Calculated formation energy, effective hole mass and minimum optical phonon frequency of crystals of three elements

Using LDA as implemented in CP2K 2026.2, we computed the formation energy, effective hole mass and minimum optical phonon frequency of 6 crystals of three elements. The table below summarizes these values.

| crystal | formation energy (eV/atom) | hole mass (mₑ) | min. optical phonon at Γ (cm⁻¹) |
|---|---|---|---|
| CaZnO2 (Cmmm) | -2.2978 | 3.64 | 58.8 |
| YScN2 (P-4m2) | -1.8939 | 1.20 | 208.1 |
| YInN2 (P-4m2) | -0.9808 | 0.95 | 132.6 |
| Ga3InS4 (P3m1) | -0.7158 | 0.33 | 20.6 |
| MoTeSe (P6_3mc) | -0.4186 | 0.97 | 27.0 |
| Ga2PBr (R3m) | -0.3441 | 0.50 | 41.4 |

Crystals with a larger effective hole mass tend to have a lower formation energy. Compare MoTeSe with YInN2. The effective hole mass is larger for MoTeSe (0.97 mₑ against 0.95 mₑ), but the formation energy of MoTeSe is higher (-0.4186 eV/atom against -0.9808 eV/atom). The largest effective hole mass in the table belongs to CaZnO2 (3.64 mₑ), and the smallest belongs to Ga3InS4 (0.33 mₑ).